Crystals with the cubic perovskite structure: density, effective electron mass and mean nearest-neighbour distance

This entry gives density, effective electron mass and mean nearest-neighbour distance for 6 crystals with the cubic perovskite structure. The values come from rev-vdW-DF2 calculations in CP2K 2026.2. Mean atomic mass does not depend on the calculations. The formula fixes it.

| crystal | density (g/cm³) | electron mass (mₑ) | mean atomic mass (u) | mean nearest-neighbour distance (Å) |
|---|---|---|---|---|
| HfPbO3 | 10.242 | 0.27 | 86.7 | 2.235 |
| SnPbO3 | 8.727 | 0.20 | 74.8 | 2.243 |
| SrTiO3 | 5.030 | 0.55 | 36.7 | 2.126 |
| CsCdBr3 | 4.691 | 0.14 | 97.0 | 3.009 |
| KNbO3 | 4.591 | 0.38 | 36.0 | 2.178 |
| RbCdBr3 | 4.316 | 0.15 | 87.5 | 2.990 |

The largest effective electron mass is that of SrTiO3, at 0.55 mₑ. The smallest effective electron mass is that of CsCdBr3, at 0.14 mₑ. Effective electron mass and mean nearest-neighbour distance put these crystals in opposite orders, without exception.